Calculations with PBEsol in VASP 6.6.1 provide the substitution energy, maximum atomic spin moment and gap between filled and empty levels of the 10 phosphorus-doped crystals that contain oxygen gathered in the table below.

<table>
<tr><th>crystal</th><th>crystal structure</th><th>defect</th><th>substitution energy (eV)</th><th>max. spin moment of an atom (μB)</th><th>gap between filled and empty levels (eV)</th></tr>
<tr><td>MgZn7O8</td><td>P3m1</td><td>P-doped, cell of 48 atoms</td><td>4.74</td><td>0.25</td><td>0.000</td></tr>
<tr><td>MgV2O6</td><td>C2/m</td><td>P-doped, cell of 54 atoms</td><td>5.28</td><td>0.69</td><td>0.043</td></tr>
<tr><td>SiO2</td><td>P1</td><td>P-doped, cell of 24 atoms</td><td>5.80</td><td>0.37</td><td>1.297</td></tr>
<tr><td>YNbSi2O8</td><td>I-4</td><td>P-doped, cell of 24 atoms</td><td>6.70</td><td>0.56</td><td>0.147</td></tr>
<tr><td>BaSrTi2O6</td><td>I4mm</td><td>P-doped, cell of 40 atoms</td><td>7.66</td><td>0.32</td><td>0.229</td></tr>
<tr><td>Sr3Al2O6</td><td>I4/mmm</td><td>P-doped, cell of 44 atoms</td><td>7.68</td><td>0.33</td><td>0.470</td></tr>
<tr><td>Ba3HfTi2O9</td><td>Cmm2</td><td>P-doped, cell of 30 atoms</td><td>8.11</td><td>0.31</td><td>0.119</td></tr>
<tr><td>Ca2Ta2O7</td><td>Fd-3m</td><td>P-doped, cell of 44 atoms</td><td>8.11</td><td>0.28</td><td>0.000</td></tr>
<tr><td>SrTiO3</td><td>cubic perovskite</td><td>P-doped, cell of 40 atoms</td><td>8.47</td><td>0.28</td><td>0.000</td></tr>
<tr><td>MgO</td><td>rock salt</td><td>P-doped, cell of 32 atoms</td><td>9.64</td><td>0.29</td><td>0.000</td></tr>
</table>

Comparing the gap between filled and empty levels with the maximum atomic spin moment, one finds that the two mostly rise together, a larger gap between filled and empty levels going with a larger maximum atomic spin moment in most of the table. Compare P-doped BaSrTi2O6 and P-doped MgV2O6. Although the gap between filled and empty levels of P-doped BaSrTi2O6 is larger (0.229 eV against 0.043 eV), its maximum atomic spin moment (0.32 μB) is smaller than the 0.69 μB of P-doped MgV2O6. Another departure occurs between P-doped Sr3Al2O6 and P-doped YNbSi2O8. Here P-doped Sr3Al2O6 combines the larger gap between filled and empty levels, 0.470 eV as against 0.147 eV, with a maximum atomic spin moment of 0.33 μB that is smaller than that of P-doped YNbSi2O8 (0.56 μB). The defect energies assume neutral defects and atoms exchanged with the pure elements.